## Crystals that contain tantalum: density, volume per atom and formation energy

All values in the table are calculated. They cover the density, volume per atom and formation energy of 9 crystals that contain tantalum and come from r2SCAN runs in VASP 6.6.1.

```json
[
  {"crystal": "TaAlRu (Amm2)", "density (g/cm³)": 11.12, "volume per atom (Å³)": 15.382, "formation energy (eV/atom)": -0.394},
  {"crystal": "Ta5Ge3PbC3 (P3m1)", "density (g/cm³)": 10.34, "volume per atom (Å³)": 18.281, "formation energy (eV/atom)": 0.181},
  {"crystal": "TiTa2NbO8 (Cmmm)", "density (g/cm³)": 7.57, "volume per atom (Å³)": 11.524, "formation energy (eV/atom)": -2.970},
  {"crystal": "TiTaO4 (Cmmm)", "density (g/cm³)": 7.21, "volume per atom (Å³)": 11.244, "formation energy (eV/atom)": -3.151},
  {"crystal": "Ba2TiTaO6 (Fm-3m)", "density (g/cm³)": 7.47, "volume per atom (Å³)": 13.325, "formation energy (eV/atom)": -3.368},
  {"crystal": "Ba2LaTaCu2O8 (P4/mmm)", "density (g/cm³)": 7.41, "volume per atom (Å³)": 13.600, "formation energy (eV/atom)": -2.687},
  {"crystal": "TaAlNiRu (P4mm)", "density (g/cm³)": 10.95, "volume per atom (Å³)": 13.945, "formation energy (eV/atom)": -0.483},
  {"crystal": "Ta2Al5Ru (P4/mmm)", "density (g/cm³)": 8.00, "volume per atom (Å³)": 15.511, "formation energy (eV/atom)": -0.262},
  {"crystal": "Ba4TiTa2FeO12 (I4/mmm)", "density (g/cm³)": 7.44, "volume per atom (Å³)": 13.462, "formation energy (eV/atom)": -3.173}
]
```

Ta5Ge3PbC3 has the largest volume per atom in the table (18.281 Å³), and TiTaO4 the smallest volume per atom (11.244 Å³). On the whole, the volume per atom is larger where the formation energy is higher.

One exception is TiTa2NbO8, whose formation energy of −2.970 eV/atom is higher than the −3.173 eV/atom of Ba4TiTa2FeO12, whilst its volume per atom, 11.524 Å³, is smaller than 13.462 Å³. The 5 crystals that contain oxygen have a mean volume per atom of 12.631 Å³, against 15.780 Å³ for the rest.